The maximum gap near the Fermi level and change in volume per atom of silicon-doped crystals that contain nitrogen

Here are the maximum gap near the Fermi level and change in volume per atom I calculated for 14 silicon-doped crystals that contain nitrogen, using PBE as implemented in Quantum ESPRESSO.

| crystal | crystal structure | defect | max. gap near the Fermi level (eV) | change in volume (%) |
|---|---|---|---|---|
| Al3GaIn2N6 | P31m | Si-doped, cell of 36 atoms | 1.3 | 0.177 |
| YGa6InN8 | P-42m | Si-doped, cell of 32 atoms | 1.1 | -0.418 |
| Sc3AlN4 | Pm-3m | Si-doped, cell of 32 atoms | 0.6 | 4.700 |
| GaInN2 | R-3m | Si-doped, cell of 28 atoms | 0.5 | 0.410 |
| AlGaIn2N4 | P3m1 | Si-doped, cell of 32 atoms | 0.2 | -0.234 |
| Li2CN2 | I4/mmm | Si-doped, cell of 45 atoms | 2.0 | 5.180 |
| ScAlN2 | C2/m | Si-doped, cell of 24 atoms | 1.2 | 0.525 |
| Ga3InN4 | P3m1 | Si-doped, cell of 32 atoms | 0.4 | -0.482 |
| YSc2N3 | Immm | Si-doped, cell of 30 atoms | 0.2 | 4.366 |
| Ca2HN | P-3m1 | Si-doped, cell of 36 atoms | 0.6 | 6.133 |
| Y2ScInN4 | Pmmm | Si-doped, cell of 32 atoms | 0.3 | 5.664 |
| NaNO3 | R32 | Si-doped, cell of 45 atoms | 2.8 | 2.498 |
| Sc3GaN4 | Pmm2 | Si-doped, cell of 32 atoms | 1.3 | -0.488 |
| Ge3N4 | P6_3/m | Si-doped, cell of 28 atoms | 2.1 | -1.495 |

Averaged over the 6 crystals that contain indium, the maximum gap near the Fermi level is 0.6 eV, compared with 1.4 eV for the rest. Between the change in volume per atom and the maximum gap near the Fermi level I can see no clear relation in this table.